For this exercise we took 19 crystals that contain nickel and calculated their formation energy and net spin moment per atom with PBE, using VASP. The results are in the table.

```
crystal,formation energy (eV/atom),net moment per atom (μB)
FeNi7 (Fm-3m),-0.034,0.879
YMn4Ni (Cmcm),0.168,1.086
Fe2Ni3 (Immm),-0.058,1.427
NiAu3Pb2 (Pmna),0.030,0.066
Hf5NiSn3 (P6_3/mcm),-0.420,0.000
Ta6Co6Ni (R-3m),-0.254,0.000
MnNi4Cu3 (I4/mmm),0.005,0.594
Ca3Ni4Ge4 (I-43m),-0.552,0.000
NbMn2Ni (R-3m),0.038,0.988
Fe3Co2Ni7 (Pmmm),-0.073,1.303
CaNi4Sb12 (Im-3),-0.218,0.000
Ba3NiAgHg9 (Pmm2),-0.314,0.000
Co4NiCu5Pt2 (Pmm2),0.047,0.648
CoNiCu (I4mm),0.063,0.739
Fe2Co3Ni2 (I4mm),0.010,1.593
FeNi2Ir (P-3m1),0.042,1.136
NiCu2Pd2 (P4/mmm),-0.036,0.166
V2CrCo6Ni3 (R-3m),-0.135,0.148
Co3NiSb2As6 (P2/m),-0.217,0.000
```

Among the crystals, 5 contain iron. Their mean net spin moment per atom was 1.268 μB, while the others had a mean net spin moment per atom of 0.317 μB. Next we compared the formation energy with the net spin moment per atom. Crystals with a higher formation energy mostly had a larger net spin moment per atom as well, though not in every case. Not all crystals followed this. Compared with Fe2Ni3, Co4NiCu5Pt2 had a higher formation energy, 0.047 eV/atom against -0.058 eV/atom, and still a smaller net spin moment per atom, 0.648 μB against 1.427 μB.